The mean nearest-neighbour distance, formation energy and density given here for 12 crystals of space group Imma come from SevenNet-l3i5 calculations in SevenNet 0.13.0. The mean atomic mass is taken from the formula, not from any calculation.

```json
[
  {"crystal": "CoIrMo", "mean atomic mass (u)": 116, "mean nearest-neighbour distance (Å)": 2.5380, "formation energy (eV/atom)": -0.0718, "density (g/cm³)": 14.0},
  {"crystal": "BaPbO3", "mean atomic mass (u)": 79, "mean nearest-neighbour distance (Å)": 2.3104, "formation energy (eV/atom)": -1.7031, "density (g/cm³)": 7.9},
  {"crystal": "SrHfO3", "mean atomic mass (u)": 63, "mean nearest-neighbour distance (Å)": 2.1781, "formation energy (eV/atom)": -3.3967, "density (g/cm³)": 7.5},
  {"crystal": "CsTeSeO6", "mean atomic mass (u)": 48, "mean nearest-neighbour distance (Å)": 2.0615, "formation energy (eV/atom)": -0.9281, "density (g/cm³)": 5.4},
  {"crystal": "SrRuO3", "mean atomic mass (u)": 47, "mean nearest-neighbour distance (Å)": 2.1092, "formation energy (eV/atom)": -1.7609, "density (g/cm³)": 6.2},
  {"crystal": "AlInCdO4", "mean atomic mass (u)": 45, "mean nearest-neighbour distance (Å)": 2.0263, "formation energy (eV/atom)": -1.9172, "density (g/cm³)": 6.0},
  {"crystal": "RbTeSeO6", "mean atomic mass (u)": 43, "mean nearest-neighbour distance (Å)": 2.0499, "formation energy (eV/atom)": -0.9303, "density (g/cm³)": 4.9},
  {"crystal": "MgZnSnO4", "mean atomic mass (u)": 39, "mean nearest-neighbour distance (Å)": 2.0321, "formation energy (eV/atom)": -1.8256, "density (g/cm³)": 5.5},
  {"crystal": "ZnAlInO4", "mean atomic mass (u)": 39, "mean nearest-neighbour distance (Å)": 1.9928, "formation energy (eV/atom)": -2.0062, "density (g/cm³)": 5.6},
  {"crystal": "KTeSeO6", "mean atomic mass (u)": 38, "mean nearest-neighbour distance (Å)": 2.0418, "formation energy (eV/atom)": -0.9248, "density (g/cm³)": 4.4},
  {"crystal": "Ca3SiO", "mean atomic mass (u)": 33, "mean nearest-neighbour distance (Å)": 2.5127, "formation energy (eV/atom)": -1.4790, "density (g/cm³)": 2.6},
  {"crystal": "Mg3ZnO4", "mean atomic mass (u)": 25, "mean nearest-neighbour distance (Å)": 2.1240, "formation energy (eV/atom)": -2.3541, "density (g/cm³)": 4.3}
]
```

CoIrMo has the highest density in the table (14.0 g/cm³), Ca3SiO the lowest density (2.6 g/cm³). Crystals with a higher mean atomic mass mostly have a higher density.

CsTeSeO6 and AlInCdO4 run against the tendency. CsTeSeO6 has the higher mean atomic mass, 48 u against 45 u, yet the lower density, 5.4 g/cm³ against 6.0 g/cm³. Compared with AlInCdO4, CsTeSeO6 has heavier atoms yet a lower density. The cause is its larger volume per atom, 14.9 Å³ against 12.6 Å³.